The following table gives the Poisson's ratio, elastic constant C13, shear modulus and bulk modulus of 6 crystals of space group P4mm, as calculated with PBE+D3(BJ) in VASP 6.6.1.

| crystal | Poisson's ratio | C13 (GPa) | shear modulus (GPa) | bulk modulus (GPa) |
|---|---|---|---|---|
| LuScBr2O2 | 0.28 | 15 | 21.20 | 42.22 |
| LuScI2O2 | 0.24 | 12 | 25.23 | 40.69 |
| TlSbO2 | 0.24 | 18 | 25.26 | 39.81 |
| MgPbO2 | 0.30 | 17 | 17.56 | 37.57 |
| Bi2IBrO2 | 0.24 | 20 | 23.57 | 37.44 |
| Cu2ICl | 0.32 | 18 | 10.41 | 25.09 |

Among these crystals, Cu2ICl had the lowest bulk modulus (25.09 GPa) and LuScBr2O2 the highest (42.22 GPa). In most cases, a higher bulk modulus was accompanied by a lower elastic constant C13. An exception to this tendency was LuScBr2O2: its bulk modulus was higher than that of LuScI2O2 (42.22 GPa against 40.69 GPa), yet its elastic constant C13 was higher (15 GPa against 12 GPa). The 3 crystals that contain iodine had a mean bulk modulus of 34.41 GPa, against 39.87 GPa for the others.